Computed density and mean nearest-neighbour distance of selected crystals of space group C2/m

Listed here are 11 crystals of space group C2/m together with their density and mean nearest-neighbour distance. The values come from r2SCAN calculations run in VASP.

| crystal | density (g/cm³) | mean nearest-neighbour distance (Å) |
|---|---|---|
| Ta10NbV | 15.2 | 2.81 |
| Hf2WMoN4 | 13.2 | 2.22 |
| W3Si4Ge2 | 10.7 | 2.60 |
| TaSb2 | 10.3 | 2.86 |
| HfNb3O8 | 6.8 | 2.04 |
| ScIn2BN4 | 6.4 | 2.06 |
| InCu7O4 | 6.1 | 1.89 |
| YGaO3 | 5.5 | 2.01 |
| Sc5Al2Sb7 | 5.3 | 2.90 |
| TiSn3Se4S4 | 4.8 | 2.56 |
| Zr2NbAl9 | 4.3 | 2.74 |

There is no clear connection between the density and the mean nearest-neighbour distance of these crystals. The density is highest for Ta10NbV and lowest for Zr2NbAl9, with values of 15.2 g/cm³ and 4.3 g/cm³.

Some of these crystals exist only on paper, and calculations of this kind do not show which of them can be made.